Calculated work function, surface energy and density of states near the Fermi level for 10 films with (010) faces (PBE, GPAW).

```
crystal        crystal structure    film  work function (eV)  surface energy (J/m²)  DOS within 0.2 eV of the Fermi level (states/eV per atom)
WSiGe(010)                  Pmmn   4.0 Å                4.51                    1.8                                                        1.1
TiTaSi2(010)                Immm   9.1 Å                3.88                    1.4                                                        0.6
TiAl6W(010)                 C2/m   7.6 Å                4.38                    1.8                                                        0.6
CoNiSiGe(010)             Pmc2_1   5.9 Å                4.29                    1.9                                                        0.5
CoCuSi2(010)              Pmn2_1  15.6 Å                4.72                    1.7                                                        0.4
Ni2SiGe(010)              P2_1/m   6.9 Å                4.66                    1.6                                                        0.5
Ba2AlAs(010)                Amm2  12.7 Å                2.84                    0.6                                                        0.8
W5Mo(010)                   Cmmm  20.2 Å                4.84                    3.3                                                        0.6
BaScSiGe(010)               Amm2   4.3 Å                3.14                    1.0                                                        1.3
VPt2(010)                   Immm   3.8 Å                5.48                    2.5                                                        1.9
```

There is a general tendency here for a higher surface energy to go with a larger work function. The trend fails for CoNiSiGe(010) and CoCuSi2(010). Although the surface energy of CoNiSiGe(010) is higher (1.9 J/m², against 1.7 J/m²), its work function is smaller, at 4.29 eV against 4.72 eV.